## Maximum atomic spin moments of crystals of space group C2/m

Below are 14 crystals of space group C2/m with their maximum atomic spin moments, calculated with SCAN using VASP. The geometries used here had been relaxed with PBE first. The mean atomic mass is not a calculated result. It follows from the formula.

```
crystal     mean atomic mass (u)  max. spin moment of an atom (μB)
NbV2IrO8                      43                              1.15
Sr3CdFe2O6                    49                              3.45
VCrSe2                        65                              3.66
LiNiO2                        24                              0.91
TiNbV2O8                      31                              1.42
FeCo2Se4                      70                              2.75
CrPdO2                        48                              2.77
V2Mn2O7                       29                              4.35
CoRu                          80                              1.66
HfTi2NbO8                     41                              0.35
FeCo2Te4                      98                              1.87
Ti3WO8                        38                              0.91
FeCo2S4                       43                              1.82
NaFeO2                        28                              4.08
```

The range of maximum atomic spin moment runs from 0.35 μB for HfTi2NbO8 up to 4.35 μB for V2Mn2O7. In this set, the mean atomic mass and the maximum atomic spin moment seem to vary independently of each other. Swapping one element for the next one down its group does not move the maximum atomic spin moment the same way each time: FeCo2S4 1.82 μB, FeCo2Se4 2.75 μB, FeCo2Te4 1.87 μB.